Using GPAW at the HSE06@PBE level, I obtained the band gaps for 11 crystals that contain calcium, as tabulated below. All structures were relaxed with r2SCAN prior to the calculations reported here. Note on the mass column: these values follow from the formulas and were not computed.

```
crystal,band gap (eV),mean atomic mass (u)
CaSiF6 (Fm-3m),9.7,22.8
CaBrCl (P2/m),6.4,51.8
CaMoO4 (I4_1/a),5.3,33.3
CaCN2 (R-3m),4.8,20.0
CaGe6N8 (Imm2),4.2,39.2
CaH2 (rutile),4.1,14.0
CaSnO3 (cubic perovskite),3.6,41.4
CaC2 (I4/mmm),2.6,21.4
CaLiN (Pnma),2.5,20.3
Ca8MgCdSe10 (P3m1),2.0,62.4
CaH2 (P6_3/mmc),1.7,14.0
```

No consistent trend links the mean atomic mass to the band gap among these crystals. CaSiF6 shows the largest band gap in the table, 9.7 eV, while CaH2 (P6_3/mmc) shows the smallest, 1.7 eV.